**Table of electron affinity and ionisation energy for single layers**

The table lists the electron affinity and ionisation energy of 13 single layers, as calculated with PBE in VASP 6.6.1. Structural relaxation had been carried out separately, with LDA, prior to these calculations.

```
crystal,electron affinity (eV),ionisation energy (eV)
SnS2,5.06,6.7
SnSeS,5.17,6.1
Sn2Se3S,5.21,6.0
SnSe2,5.09,5.9
LiGaI4,5.09,5.9
LiAlI4,4.20,5.8
ZrSeS,5.15,5.7
W3MoSe2S6,3.70,5.5
Hf3Se5S,4.95,5.4
GeBi2Te2S2,4.78,5.1
GeS,4.35,4.9
GeSe,4.19,4.8
GeTe,4.45,4.5
```

The electron affinity is largest for Sn2Se3S and smallest for W3MoSe2S6, with values of 5.21 eV and 3.70 eV respectively. Where the ionisation energy is higher, the electron affinity is usually larger too. One exception is given by W3MoSe2S6 and GeTe, with values of ionisation energy of 5.5 eV and 4.5 eV and values of electron affinity of 3.70 eV and 4.45 eV. Here the crystal with the higher ionisation energy, W3MoSe2S6, has the smaller electron affinity. A mean electron affinity of 5.13 eV is found for the 4 crystals that contain tin. For the others, the mean is 4.54 eV.